# Results for crystals of space group P3m1: formation energy and mean nearest-neighbour distance

The table below lists the formation energy and mean nearest-neighbour distance of 8 crystals of space group P3m1, calculated with r2SCAN+D3(BJ) in VASP.

| crystal | formation energy (eV/atom) | mean nearest-neighbour distance (Å) |
|---|---|---|
| Mo4Te3Se5 | −0.558 | 2.58 |
| Sn4Te3Se3S2 | −0.313 | 2.76 |
| BeCd5Se3S3 | −0.720 | 2.47 |
| Zr5TeSe8S | −1.552 | 2.69 |
| Hf2PtTe2Se4 | −0.979 | 2.68 |
| GaInSe2 | −0.648 | 2.55 |
| ZrHfSnTe6 | −0.723 | 2.91 |
| Pt4Te3Se3S2 | −0.400 | 2.55 |

ZrHfSnTe6 came out with the largest mean nearest-neighbour distance, 2.91 Å, while BeCd5Se3S3 had the smallest mean nearest-neighbour distance, 2.47 Å. No clear trend linked the formation energy to the mean nearest-neighbour distance in this set of crystals.